### Point defects in crystals that contain gallium: maximum gap near the Fermi level and change in volume per atom

For 14 point defects in crystals that contain gallium, the table gives maximum gap near the Fermi level and change in volume per atom as calculated with r2SCAN+D3(BJ) in VASP.

| crystal | crystal structure | defect | max. gap near the Fermi level (eV) | change in volume (%) |
|---|---|---|---|---|
| Ga4Se3S | Pm | As-doped, cell of 32 atoms | 1.2 | -1.121 |
| Ga4In2Se3S3 | Cm | 8.33% Si | 1.2 | -0.211 |
| Ga3InS4 | P3m1 | I-doped, cell of 32 atoms | 1.2 | 3.144 |
| GaIn3Se2S2 | Pm | 12.5% Br | 1.0 | 0.583 |
| Ga3Se2S | P3m1 | P-doped, cell of 36 atoms | 0.9 | -1.351 |
| Ga3InSe3S | P3m1 | Si-doped, cell of 32 atoms | 0.7 | -0.019 |
| GaIn3Se4 | P3m1 | 8.33% Si | 0.7 | -0.793 |
| Ga3InTe2Se2 | P3m1 | P-doped, cell of 32 atoms | 0.6 | -1.635 |
| Ga4TeSe3 | P6_3mc | 4.17% Ge | 0.6 | 0.346 |
| GaInTeSe | R3m | 14.3% Pb | 0.5 | 1.868 |
| Ga8Te3Se5 | P3m1 | 6.67% Sb | 0.5 | 0.501 |
| Ga3InTe4 | P3m1 | 5.56% Si | 0.4 | -0.339 |
| Ga4Te3Se | P3m1 | 25% Cd | 0.2 | 0.987 |
| GaSe | P-6m2 | W-doped, cell of 32 atoms | 0.2 | -0.078 |

The maximum gap near the Fermi level does not follow the change in volume per atom in any clear way here. The largest change in volume per atom in the table belongs to I-doped Ga3InS4, 3.144 %, the smallest to P-doped Ga3InTe2Se2, -1.635 %.